### Crystals of space group I4/mcm: minimum optical phonon frequency, Poisson's ratio and elastic constant C33

For 8 crystals of space group I4/mcm, the minimum optical phonon frequency, Poisson's ratio and elastic constant C33 were calculated with SevenNet-0 using SevenNet and are given below.

| crystal | min. optical phonon at Γ (cm⁻¹) | Poisson's ratio | C33 (GPa) |
|---|---|---|---|
| KBa4P3O | 42.8 | 0.297 | 49.28 |
| Na2Zn | 73.3 | 0.324 | 39.86 |
| In2Co | 44.4 | 0.357 | 69.27 |
| Th2Al | 48.3 | 0.395 | 92.53 |
| V2Co | 116.1 | 0.400 | 305.42 |
| CoMo2 | 89.2 | 0.424 | 267.03 |
| Cd2Pd | 51.8 | 0.424 | 95.44 |
| Hf2Co | 51.3 | 0.457 | 118.35 |

The Poisson's ratio ranges from 0.297 for KBa4P3O to 0.457 for Hf2Co. In most cases, the elastic constant C33 is higher where the Poisson's ratio is higher. One departure is seen for Hf2Co, whose Poisson's ratio of 0.457 is higher than the 0.400 of V2Co, while its elastic constant C33 of 118.35 GPa is lower than the 305.42 GPa of V2Co. Although the Poisson's ratio is almost equal for Th2Al (0.395) and V2Co (0.400), the elastic constant C33 differs markedly, being 92.53 GPa and 305.42 GPa respectively. Crystals that contain cobalt, 4 in number, average 0.409 in Poisson's ratio, while the remaining crystals average 0.360.